The table below lists layer spacing, energy above the bulk and mean nearest-neighbour distance for 15 sheets that contain tellurium, all calculated with PET-OMat-S+D3(BJ) in UPET.

| crystal | form | layer spacing (Å) | energy above the bulk (J/m²) | mean nearest-neighbour distance (Å) |
|---|---|---|---|---|
| CdMoTeO6 | 2 layers | 9.11 | 0.546 | 1.873 |
| Ga2TeSe | 3 layers | 8.06 | 0.321 | 2.516 |
| WMoTe3S | 3 layers | 6.79 | 0.585 | 2.564 |
| GaTe | 4 layers | 8.20 | 0.320 | 2.565 |
| MoTeSe | 5 layers | 6.65 | 0.584 | 2.595 |
| As2Te3 | 3 layers | 6.99 | 0.582 | 2.735 |
| InCuTe2 | 3 layers | 5.84 | 0.514 | 2.782 |
| CdPbTe2 | 2 layers | 8.41 | 0.326 | 2.893 |
| HgPbTe2 | 3 layers | 8.26 | 0.358 | 2.894 |
| InSbTe2Se | 3 layers | 9.55 | 0.505 | 2.910 |
| Sb6Te7Se2 | 2 layers | 9.85 | 0.398 | 2.920 |
| Bi2TeSeS | 2 layers | 9.69 | 0.362 | 2.940 |
| MnBiSbTe4 | 2 layers | 13.39 | 0.415 | 2.952 |
| Sb4Te5Se | 2 layers | 10.00 | 0.398 | 2.998 |
| Bi2Sb4Te9 | 2 layers | 10.12 | 0.400 | 3.029 |

- Between CdMoTeO6, at 1.873 Å, and Bi2Sb4Te9, at 3.029 Å, lie all other mean nearest-neighbour distances of the table.
- A larger layer spacing goes, on the whole, with a larger mean nearest-neighbour distance.
- Compared with InCuTe2, CdMoTeO6 has a larger layer spacing, 9.11 Å against 5.84 Å. Even so, its mean nearest-neighbour distance of 1.873 Å is smaller than that of InCuTe2, 2.782 Å.